Computed maximum atomic spin moment and gap between filled and empty levels for point defects in crystals that contain tungsten

Below are 9 point defects in crystals that contain tungsten with their maximum atomic spin moment and gap between filled and empty levels. All values were calculated with r2SCAN in VASP. For the geometries, I used structures that had been relaxed with PBE beforehand.

```
crystal    crystal structure                                     defect  max. spin moment of an atom (μB)  gap between filled and empty levels (eV)
Na2WO4                spinel                 Nb-doped, cell of 28 atoms                             0.212                                       0.0
W3MoO12                   P4  W vacancy (site 3 of 3), cell of 31 atoms                             0.292                                       0.1
Ca2WMoO8                 I-4                  Y-doped, cell of 24 atoms                             0.368                                       0.0
WO3                ReO3 type           H interstitial, cell of 33 atoms                             0.383                                       0.3
WMoPb2O8                 I-4                 In-doped, cell of 24 atoms                             0.444                                       0.5
TiWO5                 Pmc2_1  O vacancy (site 5 of 5), cell of 27 atoms                             0.582                                       0.0
W2MoSe3S3                  –                             16.7% I, sheet                             0.669                                       0.1
HfWO5                   Pmma                W vacancy, cell of 27 atoms                             0.964                                       0.0
WMoO6                   P4mm                W vacancy, cell of 31 atoms                             1.681                                       0.0
```

The maximum atomic spin moment ranges from 0.212 μB for Nb-doped Na2WO4 up to 1.681 μB for the W vacancy in WMoO6. The maximum atomic spin moment and the gap between filled and empty levels seem to vary quite independently of each other in these crystals.